This brief collects calculated values of shear modulus, band gap and Debye temperature for 12 crystals that contain cadmium. All calculations were done with optB88-vdW in SIESTA.

```
crystal      structure  shear modulus (GPa)  band gap (eV)  elastic Debye temperature (K)
CdHgS2            P3m1                12.92          0.264                            167
CdSe       zinc blende                13.95          0.501                            175
CdS           wurtzite                15.60          1.135                            209
CdS        zinc blende                15.99          1.071                            211
LaCd         CsCl type                18.85          0.000                            177
CdPbP2           I-42d                22.93          0.000                            221
Cd2SnPbP4          I-4                23.59          0.000                            237
CdF2          fluorite                25.58          2.888                            288
CaCdPF          P4/nmm                29.48          1.310                            320
ZnCdO2          P4/mmm                60.09          0.000                            419
ZnCd3O4          Pm-3m                60.22          0.000                            401
Zn3CdO4          Pm-3m                67.20          0.000                            464
```

In most cases, a crystal whose shear modulus is higher also has a higher Debye temperature. One exception is LaCd. Its shear modulus of 18.85 GPa is higher than the 15.60 GPa of CdS (wurtzite), but its Debye temperature, 177 K, is lower than that of CdS (wurtzite), 209 K. Taking only the 3 crystals that contain oxygen, the Debye temperature averages 428 K. The remaining crystals average 223 K. The highest Debye temperature in the table belongs to Zn3CdO4, at 464 K, and the lowest to CdHgS2, at 167 K.